Maximum atomic spin moment, formation energy and band gap on the k-point mesh of crystals of space group Imm2

Using VASP 6.6.1 with PBE+U, we computed the maximum atomic spin moment, formation energy and band gap on the k-point mesh of 9 crystals of space group Imm2. The table summarizes the results. Gaps under 0.1 eV are given as zero. Unlike the other columns, the mean atomic mass follows directly from the formula.

| crystal | max. spin moment of an atom (μB) | mean atomic mass (u) | formation energy (eV/atom) | gap on the k-point mesh (eV) |
|---|---|---|---|---|
| EuTiCo11 | 6.72 | 65.24 | -0.022 | 0.0 |
| La3EuAl14Rh2 | 6.71 | 57.61 | -0.532 | 0.0 |
| EuSi4Ge2C8 | 6.69 | 33.71 | 0.347 | 0.0 |
| SrMnCr4O8 | 4.67 | 34.18 | -2.208 | 0.6 |
| MnCr4FeO8 | 4.57 | 31.91 | -2.252 | 2.5 |
| LiMn3Ni2O8 | 4.43 | 29.80 | -1.755 | 0.0 |
| CsCrAlO4 | 1.90 | 39.41 | -2.524 | 2.3 |
| Cs2V2Bi2O7 | 1.86 | 69.05 | -1.938 | 1.0 |
| BaLu2V2O7 | 1.84 | 58.43 | -3.223 | 1.2 |

On the whole, entries whose formation energy is higher show a smaller band gap on the k-point mesh. MnCr4FeO8 runs against this trend: its formation energy is higher than that of BaLu2V2O7 (-2.252 eV/atom against -3.223 eV/atom), yet its band gap on the k-point mesh, at 2.5 eV, is larger than the 1.2 eV of BaLu2V2O7. For the 3 crystals that contain chromium, the mean band gap on the k-point mesh is 1.8 eV, compared with 0.4 eV for all other entries.